The volume per atom and transverse speed of sound of 14 crystals that contain indium were obtained from PBE+D4 calculations performed with CP2K and are collected in the table.

```json
[
  {"crystal": "InN (rock salt)", "volume per atom (Å³)": 12.9, "transverse speed of sound (km/s)": 3.51},
  {"crystal": "InP (rock salt)", "volume per atom (Å³)": 20.6, "transverse speed of sound (km/s)": 2.66},
  {"crystal": "InN (zinc blende)", "volume per atom (Å³)": 15.9, "transverse speed of sound (km/s)": 2.76},
  {"crystal": "NaCaIn3P4 (P-43m)", "volume per atom (Å³)": 26.4, "transverse speed of sound (km/s)": 2.20},
  {"crystal": "In3SbAsP (Cm)", "volume per atom (Å³)": 29.7, "transverse speed of sound (km/s)": 2.15},
  {"crystal": "In3AsP2 (Imm2)", "volume per atom (Å³)": 26.7, "transverse speed of sound (km/s)": 2.42},
  {"crystal": "In2PN (Pmc2_1)", "volume per atom (Å³)": 20.4, "transverse speed of sound (km/s)": 2.54},
  {"crystal": "AlIn2AsP2 (P3m1)", "volume per atom (Å³)": 24.7, "transverse speed of sound (km/s)": 2.78},
  {"crystal": "Al3InSb2As2 (Amm2)", "volume per atom (Å³)": 27.3, "transverse speed of sound (km/s)": 2.63},
  {"crystal": "In4SbAsP2 (P-4m2)", "volume per atom (Å³)": 28.8, "transverse speed of sound (km/s)": 2.20},
  {"crystal": "In3SbP2 (P3m1)", "volume per atom (Å³)": 28.8, "transverse speed of sound (km/s)": 2.19},
  {"crystal": "GaInN2 (P3m1)", "volume per atom (Å³)": 13.7, "transverse speed of sound (km/s)": 3.27},
  {"crystal": "InBPN (P3m1)", "volume per atom (Å³)": 13.8, "transverse speed of sound (km/s)": 3.84},
  {"crystal": "InP (zinc blende)", "volume per atom (Å³)": 25.8, "transverse speed of sound (km/s)": 2.57}
]
```

The volume per atom and the transverse speed of sound are found to change in opposite directions in most cases. A departure from this tendency is seen for AlIn2AsP2 and In2PN. Although the volume per atom of AlIn2AsP2 (24.7 Å³) is larger than that of In2PN (20.4 Å³), its transverse speed of sound is higher, at 2.78 km/s against 2.54 km/s. For the 5 entries that contain nitrogen, the transverse speed of sound averages 3.18 km/s. The remaining entries average 2.42 km/s.